# The calculated ionisation energy and minimum direct gap of a set of films that contain cadmium

Here are 9 films that contain cadmium, each with its ionisation energy and minimum direct gap as calculated using SCAN in VASP 6.6.1. The crystal structures had already been relaxed with PBEsol before these calculations were made.

```
crystal             crystal structure                   film  ionisation energy (eV)  minimum direct gap (eV)
CdZnS2(11-20)                       –  8 Å, S at the surface                    6.41                      2.6
Cd5Se2S3(11-20)                   R3m                  4.2 Å                    6.09                      2.4
Zn2Cd3Se2S3(11-20)                R3m                  6.1 Å                    6.04                      2.2
ZnCd2SeS2(010)                   Imm2                  6.1 Å                    5.73                      2.0
CdS2(001)                        Pa-3                 15.7 Å                    5.22                      1.9
CdPbS2(10-10)                    R-3m                  4.6 Å                    5.39                      1.9
CdTe(11-20)                  wurtzite                 11.5 Å                    5.55                      1.8
Cd2P3I(001)                      C2/c                  3.7 Å                    5.05                      1.7
CdSiN2(11-20)                     R3m                  9.4 Å                    5.15                      0.6
```

The ionisation energy spans the range from 5.05 eV for Cd2P3I(001) to 6.41 eV for CdZnS2(11-20). Where the minimum direct gap is larger, the ionisation energy is usually higher as well. One pair that breaks the pattern is CdS2(001) and CdTe(11-20). Although CdS2(001) has a larger minimum direct gap (1.9 eV, compared with 1.8 eV for CdTe(11-20)), its ionisation energy is lower (5.22 eV, compared with 5.55 eV). Averaged over the 3 crystals that contain zinc, the ionisation energy is 6.06 eV. For the others, it is 5.41 eV.